Table of energy above the bulk, layer spacing and minimum direct gap for sheets that contain iodine

Below are the energy above the bulk, layer spacing and minimum direct gap of 11 sheets that contain iodine. None of these numbers are measured. They come from r2SCAN+D3(BJ) calculations done in GPAW.

```
crystal          form  energy above the bulk (J/m²)  layer spacing (Å)  minimum direct gap (eV)
SbAsI3Cl3    2 layers                           0.1              6.496                      2.8
Mg3ICl5      2 layers                           0.2              6.353                      5.7
PbI2         3 layers                           0.2              7.123                      2.8
SbI3         2 layers                           0.2              6.979                      2.4
MgI2         3 layers                           0.2              6.913                      4.7
CdI2         3 layers                           0.2              6.943                      2.9
HgI2         5 layers                           0.2              6.322                      1.7
ZnI2         2 layers                           0.2              6.315                      3.1
LiAuI4       2 layers                           0.3              6.518                      0.9
BiTeI        3 layers                           0.3              7.062                      1.2
Tl2Pt4Bi3I3  2 layers                           0.5              6.120                      1.0
```

The largest minimum direct gap in the table belongs to Mg3ICl5 (5.7 eV), and the smallest to LiAuI4 (0.9 eV). If you compare energies above the bulk and minimum direct gaps, the crystals with the higher energies above the bulk mostly have the smaller minimum direct gaps. The trend does not hold everywhere. Mg3ICl5 has a higher energy above the bulk than SbAsI3Cl3 (0.2 J/m² vs. 0.1 J/m²), and still its minimum direct gap (5.7 eV) is larger than that of SbAsI3Cl3 (2.8 eV).